Calculated minimum direct gaps of crystals of space group Cm

The following table holds results for 12 crystals of space group Cm, namely their minimum direct gaps. These were computed with AM05 in SIESTA. The crystal structures used here were relaxed beforehand with PBE. The mean atomic mass follows from the formula of each crystal, so it is known before any calculation is run.

| crystal | minimum direct gap (eV) | mean atomic mass (u) |
|---|---|---|
| GaAl3N4 | 3.428 | 25.84 |
| Y2HfTiO7 | 2.736 | 46.92 |
| Y2HfGeO7 | 2.029 | 49.18 |
| AlGa5P6 | 1.667 | 46.79 |
| AlGa4InN6 | 1.594 | 42.06 |
| GaInO3 | 0.983 | 46.51 |
| AlGaIn2N4 | 0.790 | 47.80 |
| AlGa2In3N6 | 0.609 | 49.58 |
| Ge3SnTe3Se | 0.568 | 99.80 |
| Ga3AlAs4 | 0.506 | 66.98 |
| Cd4TeSe2S | 0.488 | 95.91 |
| AlGa4As5 | 0.481 | 68.05 |

At 3.428 eV, the minimum direct gap of GaAl3N4 is the largest in this set, while AlGa4As5 has the smallest minimum direct gap, 0.481 eV. In this table, a higher mean atomic mass mostly goes along with a smaller minimum direct gap. AlGa4InN6 and Y2HfTiO7 are one counterexample. The mean atomic mass of Y2HfTiO7 (46.92 u) is higher than that of AlGa4InN6 (42.06 u), but the minimum direct gap of Y2HfTiO7 (2.736 eV) is larger than that of AlGa4InN6 (1.594 eV).